## Crystals that contain oxygen compared by band gaps

Calculations with SCAN in VASP gave the band gaps of the 9 crystals that contain oxygen in this table. All crystal structures had first been relaxed with PBEsol. Unlike the other columns, the mean atomic mass comes from the formula, not from the calculations. Such calculations leave open whether every crystal here can be made. Some exist only on paper.

```
crystal,structure,band gap (eV),mean atomic mass (u)
HfTi3O8,C222,2.667,38
AlAuO3,C2/c,1.767,54
Li8GeO6,P6_3cm,4.178,15
Cs2CdS2O6,R-3m,3.983,49
ZnCuO2,P4/nmm,0.000,40
ZrHf2NbO8,Amm2,0.000,56
Na3NbO8,I-42m,3.289,24
SrSnCO,P3m1,0.577,59
Sc2O3,R-3,4.697,28
```

Crystals with a larger band gap mostly have a lower mean atomic mass. AlAuO3 breaks this tendency: its band gap is larger than that of ZnCuO2 (1.767 eV against 0.000 eV), yet its mean atomic mass is higher (54 u against 40 u).